**Calculated minimum optical phonon frequency and elastic constant C44 of crystals of space group R-3m**

The table lists the minimum optical phonon frequency and elastic constant C44 of 9 crystals of space group R-3m, calculated with SevenNet-0 in SevenNet 0.13.0.

```
crystal,min. optical phonon at Γ (cm⁻¹),C44 (GPa)
InAg3O2,35.3,3.05
Rb4AsF,-119.4,9.84
LuAgF4,53.9,11.09
ScAuO2,93.7,12.61
AgSbF4,-184.1,16.04
Rb2Al2SO3,-113.6,19.16
MgGeO2,-168.3,23.45
Hf8C5,108.9,71.63
Zr3HfO8,77.5,133.99
```

In this table, elastic constant C44 and minimum optical phonon frequency show no clear relation. The minimum optical phonon frequency ranges from -184.1 cm⁻¹ for AgSbF4 to 108.9 cm⁻¹ for Hf8C5. Imaginary frequencies appear in the table with a negative sign. Each one means that the structure, as given, is not stable.